The table lists the calculated volume per atom and density of 6 crystals of two elements, obtained with SOGGA in GPAW.

```
crystal,structure,volume per atom (Å³),density (g/cm³)
HfTe2,CdI2 type,28.9,8.31
MoTe2,P6_3/mmc,24.4,7.95
MoSe2,P6_3/mmc,20.0,7.02
SiO2,I-42d,15.2,2.19
MoP,WC type,14.1,7.45
GaN,P6_3mc,11.1,6.26
```

- The volume per atom broadly follows the density: crystals whose density is higher mostly have a larger volume per atom.
- Although the density of MoP is higher than that of MoSe2 (7.45 g/cm³ against 7.02 g/cm³), its volume per atom is smaller (14.1 Å³ against 20.0 Å³).
- In g/cm³, density equals 1.6605 times the mean atomic mass in u divided by the volume per atom in Å³.
- Among these crystals the density is highest for HfTe2 (8.31 g/cm³) and lowest for SiO2 (2.19 g/cm³).